### Computed density of states near the Fermi level and volume per atom for crystals that contain molybdenum

The density of states near the Fermi level and volume per atom of 13 crystals that contain molybdenum were computed with PBE. VASP was used for all runs, and the table shows the results.

```
crystal             DOS within 0.2 eV of the Fermi level (states/eV per atom)  volume per atom (Å³)
VMoN2 (P6_3/mmc)                                                        0.308                  9.34
WMoB2 (I4_1md)                                                          0.333                 10.45
ZrHfNb2MoN5 (Imm2)                                                      0.369                 11.16
TiMo3N4 (P-6m2)                                                         0.459                 10.01
TiNbMoN3 (Imm2)                                                         0.504                 10.20
VMoSi2Ge2 (F222)                                                        0.582                 14.28
ZnMo3N (Pm-3m)                                                          0.683                 13.80
Mo4Te3 (R-3m)                                                           0.760                 20.07
Ni3Mo (Pmmn)                                                            0.815                 11.89
RuMo4 (I4/mmm)                                                          0.863                 15.66
Ru5Mo3 (Pmm2)                                                           1.062                 14.52
Ti4Mo2BN (P-3m1)                                                        1.118                 13.63
TiMo (R-3m)                                                             1.306                 16.29
```

Crystals with a larger volume per atom mostly have a higher density of states near the Fermi level as well. Compare Mo4Te3 with Ti4Mo2BN. The volume per atom is 20.07 Å³ for Mo4Te3 and 13.63 Å³ for Ti4Mo2BN. The density of states near the Fermi level is 0.760 states/eV per atom for Mo4Te3 and 1.118 states/eV per atom for Ti4Mo2BN, so it is lower for the crystal with the larger volume per atom. VMoSi2Ge2 and Ni3Mo form one more exception. The volume per atom is larger for VMoSi2Ge2 (14.28 Å³) than for Ni3Mo (11.89 Å³). The density of states near the Fermi level, however, is lower for VMoSi2Ge2. It is 0.582 states/eV per atom, compared with 0.815 states/eV per atom for Ni3Mo. VMoSi2Ge2 and Ru5Mo3 are close in volume per atom, at 14.28 Å³ and 14.52 Å³. In density of states near the Fermi level they are far apart, at 0.582 states/eV per atom and 1.062 states/eV per atom.